Calculations with GFN1-xTB, carried out in tblite, give the minimum direct gap, mean nearest-neighbour distance and density of the 11 crystals that contain chlorine listed below. The mean atomic mass in the table is not a result of the calculations but follows from the formula.

| crystal | structure | minimum direct gap (eV) | mean nearest-neighbour distance (Å) | mean atomic mass (u) | density (g/cm³) |
|---|---|---|---|---|---|
| AgCl | CsCl type | 2.571 | 2.91 | 72 | 6.3 |
| Cu4Br3Cl | Pm-3m | 1.774 | 2.67 | 66 | 5.8 |
| Cu3BrCl2 | Immm | 1.478 | 2.54 | 57 | 5.3 |
| CuCl | CsCl type | 1.073 | 2.73 | 49 | 5.3 |
| LiAg3Br2Cl2 | P4mm | 2.680 | 2.62 | 70 | 5.2 |
| CuCl | rock salt | 1.769 | 2.56 | 49 | 4.9 |
| Ag2BrCl | P3m1 | 2.490 | 2.66 | 83 | 4.6 |
| AgCl | P6_3/mmc | 2.544 | 2.63 | 72 | 4.6 |
| AgCl | zinc blende | 2.646 | 2.62 | 72 | 4.3 |
| CuAg3Cl4 | P-43m | 1.872 | 2.46 | 66 | 4.3 |
| CuCl | zinc blende | 1.755 | 2.38 | 49 | 3.9 |

On the whole, a higher mean atomic mass goes with a larger minimum direct gap in this table. For Ag2BrCl and LiAg3Br2Cl2 the tendency does not hold. With 83 u, the mean atomic mass of Ag2BrCl is higher than the 70 u of LiAg3Br2Cl2, yet its minimum direct gap, 2.490 eV, is smaller than 2.680 eV. With 2.680 eV, LiAg3Br2Cl2 shows the largest minimum direct gap of the set, whereas CuCl (CsCl type), at 1.073 eV, shows the smallest minimum direct gap.